Calculations with PBEsol, run in VASP 6.6.1, provide the maximum shift of a host atom and gap between filled and empty levels of the 15 point defects in crystals that contain cadmium in the table below.

| crystal | crystal structure | defect | max. shift of a host atom (Å) | gap between filled and empty levels (eV) |
|---|---|---|---|---|
| Zn2CdHg3Te6 | Cm | Hg-on-Zn antisite (site 2 of 2), cell of 24 atoms | 0.17 | 0.02 |
| ZnCd2Hg3Te6 | P3m1 | Hg vacancy (site 3 of 3), cell of 35 atoms | 0.36 | 0.00 |
| Cd4Se3S | P3m1 | S vacancy, cell of 31 atoms | 0.77 | 1.10 |
| MgZn3CdSe5 | Imm2 | Cd-on-Zn antisite (site 2 of 3), cell of 30 atoms | 0.17 | 1.17 |
| CdZnS2 | P3m1 | Cd-on-Zn antisite (site 2 of 2), cell of 32 atoms | 0.14 | 1.29 |
| Zn2CdTe3 | P3m1 | Zn-on-Cd antisite, cell of 24 atoms | 0.17 | 0.85 |
| Cd6TeSe2S3 | Cm | S-on-Se antisite (site 2 of 2), cell of 36 atoms | 0.10 | 0.42 |
| CdTe | wurtzite | Cd-on-Te antisite, cell of 36 atoms | 0.17 | 0.00 |
| MgZnCdO3 | Imm2 | H interstitial, cell of 31 atoms | 0.32 | 0.00 |
| MgCd4Te2Se3 | Cm | Se vacancy (next to 4 Cd), cell of 29 atoms | 0.87 | 1.23 |
| MgZn2Cd2S5 | R3m | Zn-on-Cd antisite (site 2 of 2), cell of 30 atoms | 0.16 | 1.55 |
| Cd2TeS | P-4m2 | S interstitial, cell of 33 atoms | 1.09 | 0.68 |
| CdHg2Te3 | P3m1 | Cd vacancy, cell of 23 atoms | 0.31 | 0.00 |
| ZnCd3Te4 | P-43m | Cd-on-Zn antisite, cell of 32 atoms | 0.15 | 0.76 |
| CdHgSeS | R3m | Hg-on-Cd antisite, cell of 28 atoms | 0.03 | 0.00 |

In this table, the maximum shift of a host atom and the gap between filled and empty levels show no clear relation. The smallest maximum shift of a host atom belongs to the Hg-on-Cd antisite in CdHgSeS (0.03 Å), the largest maximum shift of a host atom to the S interstitial in Cd2TeS (1.09 Å).